Below, the table shows the density of states near the Fermi level, volume per atom and Fermi velocity of 12 crystals of space group P2/m, as we calculate them with PBE in GPAW 26.7.0.

| crystal | DOS within 0.2 eV of the Fermi level (states/eV per atom) | volume per atom (Å³) | mean Fermi velocity (×10⁵ m/s) |
|---|---|---|---|
| MnCo3 | 1.17 | 11.562 | 2.473 |
| Ni3Pt | 1.37 | 12.445 | 2.852 |
| Fe2CoCu | 0.85 | 11.674 | 3.003 |
| Fe2NiPt | 0.88 | 12.826 | 3.120 |
| Ta2VMn | 1.00 | 15.300 | 3.689 |
| NiIrRu2 | 1.30 | 13.366 | 3.694 |
| NiPtMo2 | 1.07 | 14.539 | 4.353 |
| PtIr3 | 1.29 | 15.108 | 4.673 |
| ZrW2Mo | 0.79 | 17.101 | 4.909 |
| TaVRe2 | 0.58 | 15.314 | 5.431 |
| AlCu2Pt | 0.35 | 13.608 | 6.461 |
| Ag3Pt | 0.34 | 17.210 | 8.106 |

The volume per atom ranges from 11.562 Å³ for MnCo3 up to 17.210 Å³ for Ag3Pt. Crystals with a higher Fermi velocity tend to have a larger volume per atom as well. Compared with Ta2VMn, AlCu2Pt goes against the trend. It has a higher Fermi velocity, 6.461 ×10⁵ m/s instead of 3.689 ×10⁵ m/s, and still its volume per atom of 13.608 Å³ is smaller than the 15.300 Å³ of Ta2VMn.